Using the unnamed code and r2SCAN+D4, we obtained the volume per atom and band gap of 10 crystals that contain mercury, listed in the table that follows.

| crystal | volume per atom (Å³) | band gap (eV) |
|---|---|---|
| CdHg3Te4 (P-4m2) | 35.021 | 0.00 |
| LaHg (CsCl type) | 29.350 | 0.00 |
| CdHgS2 (R3m) | 25.412 | 0.53 |
| HgF2 (fluorite) | 14.129 | 1.50 |
| HgO2 (Pa-3) | 13.648 | 0.00 |
| Hg2AsI (R3m) | 33.908 | 0.00 |
| Mg2CdHg2Te5 (C222) | 34.307 | 1.05 |
| ZnHgSe2 (Pna2_1) | 25.567 | 0.54 |
| HgTe (P3_221) | 31.471 | 0.78 |
| MgCdHg3S5 (Imm2) | 24.902 | 0.76 |

In this table, the volume per atom shows no clear dependence on the band gap.